**Crystals of space group P3m1 that contain germanium, Fermi velocity, c-axis Drude plasma energy and lattice parameter a from calculation**

The table lists the calculated Fermi velocity, c-axis Drude plasma energy and lattice parameter a of 6 crystals of space group P3m1 that contain germanium, obtained with PBEsol in VASP. Mean atomic mass is fixed by the formula and needs no calculation.

```
crystal  mean atomic mass (u)  mean Fermi velocity (×10⁵ m/s)  c-axis Drude plasma energy (eV)   a (Å)
WMoGe                  117.47                             3.0                             3.29  2.8975
TaWGe                  145.81                             4.5                             4.42  3.1589
TiNbGe                  71.13                             3.0                             1.41  3.0279
WMoSiGe                 95.13                             4.2                             4.19  3.1317
TaNbGe                 115.50                             4.3                             4.81  3.3043
NbCrGe                  72.51                             3.1                             3.65  3.0307
```

The c-axis Drude plasma energy broadly follows the lattice parameter a: crystals whose lattice parameter a is larger mostly have a higher c-axis Drude plasma energy. TiNbGe departs from this: its lattice parameter a is larger than that of WMoGe (3.0279 Å against 2.8975 Å), yet its c-axis Drude plasma energy is lower (1.41 eV against 3.29 eV). The lattice parameter a of TiNbGe (3.0279 Å) is close to that of NbCrGe (3.0307 Å), while the c-axis Drude plasma energy is 1.41 eV and 3.65 eV respectively.